## Crystals of space group P6_3/mmc that contain copper compared by density and volume per atom

Tabulated are calculated density and volume per atom (PBE, the unnamed code) for 12 crystals of space group P6_3/mmc that contain copper. Mean atomic masses derive from the chemical formulas, not from the calculations.

```
crystal  density (g/cm³)  mean atomic mass (u)  volume per atom (Å³)
In3Cu               7.14                 102.0                  23.7
Ni2Cu3              8.93                  61.6                  11.5
Al4Cu               3.65                  34.3                  15.6
TlCu3              10.77                  98.8                  15.2
LiCuCl3             2.62                  35.4                  22.4
NiCu4               8.88                  62.6                  11.7
Ni2Cu               8.92                  60.3                  11.2
Cu4Sn               8.16                  74.6                  15.2
CuSb3               6.80                 107.2                  26.2
ZnCu                7.81                  64.5                  13.7
Ni4Cu               8.94                  59.7                  11.1
Cu                  8.82                  63.5                  12.0
```

The volume per atom ranges from 11.1 Å³ for Ni4Cu to 26.2 Å³ for CuSb3. A larger volume per atom tends to go with a lower density. The trend does not hold for TlCu3 and NiCu4: with a larger volume per atom (15.2 Å³ against 11.7 Å³), TlCu3 has a higher density (10.77 g/cm³ against 8.88 g/cm³). Heavier atoms (98.8 u on average, against 62.6 u for NiCu4) make TlCu3 the denser crystal, despite its larger volume per atom. Averaged over the 4 crystals that contain nickel, the volume per atom is 11.4 Å³. The remaining crystals average 18.0 Å³.